For 8 crystals that contain tellurium, the density of states near the Fermi level and Fermi velocity are given in the following table. The values were obtained from calculations with vdW-DF-C09 in SIESTA 5.4.2. The crystal structures used here had been relaxed beforehand with a different method, PBE+D3(BJ).

```
crystal            DOS within 0.2 eV of the Fermi level (states/eV per atom)  mean Fermi velocity (×10⁵ m/s)
PtTeSe (P3m1)                                                           0.33                           5.443
TiTe2 (CdI2 type)                                                       0.46                           4.551
HfTeSe (P3m1)                                                           0.20                           4.145
NbTeS (R3m)                                                             0.82                           3.266
ZrTeSe (P3m1)                                                           0.25                           4.171
PdTeSe (P3m1)                                                           0.44                           6.356
ZrTe2 (CdI2 type)                                                       0.32                           5.356
HfTe2 (CdI2 type)                                                       0.28                           5.120
```

The highest Fermi velocity in the table is found for PdTeSe (6.356 ×10⁵ m/s), and the lowest Fermi velocity for NbTeS (3.266 ×10⁵ m/s). In this table, Fermi velocity and density of states near the Fermi level are not related in any clear way. The series TiTe2 4.551 ×10⁵ m/s, ZrTe2 5.356 ×10⁵ m/s, HfTe2 5.120 ×10⁵ m/s shows that moving one element down its group of the periodic table does not always shift the Fermi velocity the same way.